Calculations with r2SCAN, performed in the unnamed plane-wave code, provide the volume per atom and band gap of the 10 crystals that contain sulfur shown below. As a quantity determined by the formula, the mean atomic mass is not among the calculated results.

| crystal | volume per atom (Å³) | mean atomic mass (u) | band gap (eV) |
|---|---|---|---|
| Li2S (Pn-3m) | 23.8 | 15 | 3.40 |
| Si3S (Fm-3m) | 15.0 | 29 | 0.00 |
| SiS3 (Cu3Au type) | 16.7 | 31 | 0.00 |
| ZnS (P6/mmm) | 17.9 | 49 | 0.00 |
| GeS (Pnma) | 22.1 | 52 | 1.36 |
| Zn4Se3S (P-43m) | 21.9 | 66 | 2.02 |
| HgS3 (P4/mmm) | 18.4 | 74 | 0.00 |
| Ge2TeS (R-3m) | 23.1 | 76 | 0.28 |
| Sr2TeS (P4/mmm) | 33.0 | 84 | 2.38 |
| Cd2S (P6/mmm) | 23.1 | 86 | 0.00 |

There is a general tendency for the volume per atom to be larger when the band gap is larger. The tendency does not hold for Zn4Se3S and Cd2S: Zn4Se3S has the larger band gap of the two, 2.02 eV against 0.00 eV, but its volume per atom, 21.9 Å³, is smaller than that of Cd2S, 23.1 Å³.